**Table of formation energy, Fermi velocity and volume per atom for crystals of three elements**

This table records the formation energy, Fermi velocity and volume per atom calculated for 8 crystals of three elements. SIESTA was used with BLYP throughout. The mean atomic mass was obtained from the formula of each crystal, not from the calculations.

```json
[
  {"crystal": "CaZrSb2 (R-3m)", "formation energy (eV/atom)": -0.87, "mean Fermi velocity (×10⁵ m/s)": 5.04, "mean atomic mass (u)": 93.71, "volume per atom (Å³)": 29.97},
  {"crystal": "Ca2ZnPt (Amm2)", "formation energy (eV/atom)": -0.87, "mean Fermi velocity (×10⁵ m/s)": 4.90, "mean atomic mass (u)": 85.15, "volume per atom (Å³)": 25.76},
  {"crystal": "CaZrBi2 (R-3m)", "formation energy (eV/atom)": -0.62, "mean Fermi velocity (×10⁵ m/s)": 4.65, "mean atomic mass (u)": 137.32, "volume per atom (Å³)": 32.07},
  {"crystal": "Y2ZnPt (P4/mmm)", "formation energy (eV/atom)": -0.95, "mean Fermi velocity (×10⁵ m/s)": 4.62, "mean atomic mass (u)": 109.57, "volume per atom (Å³)": 22.66},
  {"crystal": "La2ZnPt (P4/mmm)", "formation energy (eV/atom)": -0.78, "mean Fermi velocity (×10⁵ m/s)": 3.77, "mean atomic mass (u)": 134.57, "volume per atom (Å³)": 26.91},
  {"crystal": "La2ZnRh (P4/mmm)", "formation energy (eV/atom)": -0.57, "mean Fermi velocity (×10⁵ m/s)": 3.67, "mean atomic mass (u)": 111.53, "volume per atom (Å³)": 26.27},
  {"crystal": "TiAl2Cu (R3m)", "formation energy (eV/atom)": -0.09, "mean Fermi velocity (×10⁵ m/s)": 3.07, "mean atomic mass (u)": 41.34, "volume per atom (Å³)": 16.04},
  {"crystal": "TiAl2Ag (R3m)", "formation energy (eV/atom)": -0.07, "mean Fermi velocity (×10⁵ m/s)": 2.80, "mean atomic mass (u)": 52.43, "volume per atom (Å³)": 17.77}
]
```

- The highest Fermi velocity in the table, 5.04 ×10⁵ m/s, was found for CaZrSb2. The lowest, 2.80 ×10⁵ m/s, was found for TiAl2Ag.
- Where the formation energy was higher, the Fermi velocity was usually lower.
- CaZrSb2 and Y2ZnPt went against this. With a formation energy of -0.87 eV/atom, CaZrSb2 exceeded Y2ZnPt, at -0.95 eV/atom, yet the Fermi velocity of CaZrSb2 was 5.04 ×10⁵ m/s and thus higher than the 4.62 ×10⁵ m/s of Y2ZnPt.
- The 3 crystals that contain calcium had a mean Fermi velocity of 4.86 ×10⁵ m/s, the others one of 3.59 ×10⁵ m/s.

The densities here were expected to be slightly too low, as BLYP usually gives volumes slightly larger than measured.